**Mean nearest-neighbour distance and density of crystals of three elements**

For 9 crystals of three elements, the mean nearest-neighbour distance and density were calculated with LDA. The calculations were run in the unnamed plane-wave code, and the results are collected in the table. The mean atomic mass is derived from the formula of each crystal rather than calculated.

| crystal | structure | mean atomic mass (u) | mean nearest-neighbour distance (Å) | density (g/cm³) |
|---|---|---|---|---|
| ScAlO3 | R-3c | 24 | 1.8914 | 4.373 |
| Rh3OsB8 | Amm2 | 49 | 1.9013 | 9.124 |
| Si6SnC | P-42m | 37 | 2.1385 | 3.425 |
| TaNb2C3 | Immm | 67 | 2.2039 | 10.307 |
| La3ScO6 | Cm | 56 | 2.2045 | 6.282 |
| NiPdSi | P-62m | 64 | 2.3317 | 8.920 |
| In4As3N | R3m | 87 | 2.4298 | 6.030 |
| In16Se5S7 | Pm | 88 | 2.6196 | 5.882 |
| Y2Ga8Co | P4/mmm | 72 | 2.6866 | 7.144 |

A tendency can be seen for the mean atomic mass to be higher in crystals whose mean nearest-neighbour distance is larger. Si6SnC and Rh3OsB8 go against this. Although the mean nearest-neighbour distance of Si6SnC (2.1385 Å) is larger than that of Rh3OsB8 (1.9013 Å), a lower mean atomic mass is obtained for Si6SnC: 37 u against 49 u.